This table brings together 7 films that contain cadmium and their electron affinity, surface energy and minimum direct gap. The numbers come from PBE+D3 calculations run in SIESTA 5.4.2.

| crystal | crystal structure | film | electron affinity (eV) | surface energy (J/m²) | minimum direct gap (eV) |
|---|---|---|---|---|---|
| Cd2PI(11-20) | R3m | 4.3 Å | 3.208 | 0.35 | 2.508 |
| CdHgSeS(11-20) | R3m | 8.5 Å | 4.543 | 0.43 | 1.217 |
| ZnCdTeSe(11-20) | R3m | 6.4 Å | 3.776 | 0.48 | 1.641 |
| Cd4SeS3(010) | Cm | 10.6 Å | 4.078 | 0.53 | 1.813 |
| MgZn3CdSe5(11-20) | R3m | 8.2 Å | 3.716 | 0.54 | 2.136 |
| CdSO4(100) | Pmn2_1 | 13.2 Å | 4.806 | 0.64 | 3.048 |
| CdO(110) | zinc blende | 7.3 Å | 4.837 | 1.09 | 0.758 |

The surface energy ranges from 0.35 J/m² for Cd2PI(11-20) up to 1.09 J/m² for CdO(110). A larger electron affinity mostly goes with a higher surface energy here, although the trend is not strict. Not every crystal fits, though. CdHgSeS(11-20) has a larger electron affinity than MgZn3CdSe5(11-20) (4.543 eV against 3.716 eV), yet a lower surface energy (0.43 J/m² against 0.54 J/m²).